### Calculated densities of states near the Fermi level, crystals of two elements

We calculate densities of states near the Fermi level for 11 crystals of two elements with PW91, running FLEUR MaX-R8.1, and list the results below. The structures come from an earlier relaxation with r2SCAN, a different method from the one used here. The mean atomic mass is not a calculated result. It follows directly from the formula.

| crystal | DOS within 0.2 eV of the Fermi level (states/eV per atom) | mean atomic mass (u) |
|---|---|---|
| LaZn2 (Imma) | 0.9 | 89.89 |
| PtMo (P-3m1) | 1.1 | 145.52 |
| TiRe7 (P2/m) | 0.9 | 168.92 |
| Nb3Si (Pm-3n) | 1.3 | 76.70 |
| Si5Sn3 (P3m1) | 0.1 | 62.07 |
| InSn3 (Fm-3m) | 0.6 | 117.74 |
| ZrH2 (I4/mmm) | 0.2 | 31.08 |
| ZrB2 (P6/mmm) | 0.1 | 37.61 |
| SnS (P4_2/mmc) | 0.5 | 75.38 |
| TiGe2 (Fddd) | 0.4 | 64.38 |
| AlNi (CsCl type) | 0.4 | 42.84 |

A close match in mean atomic mass (76.70 u for Nb3Si, 75.38 u for SnS) goes with a clear difference in density of states near the Fermi level (1.3 states/eV per atom against 0.5 states/eV per atom). The mean atomic mass and the density of states near the Fermi level tend to rise together here: a higher mean atomic mass usually comes with a higher density of states near the Fermi level. Not every pair follows the pattern. For TiRe7 and Nb3Si, the mean atomic masses are 168.92 u and 76.70 u, so TiRe7 has the higher mean atomic mass, yet the densities of states near the Fermi level are 0.9 states/eV per atom and 1.3 states/eV per atom, and the density of states near the Fermi level of TiRe7 is the lower one.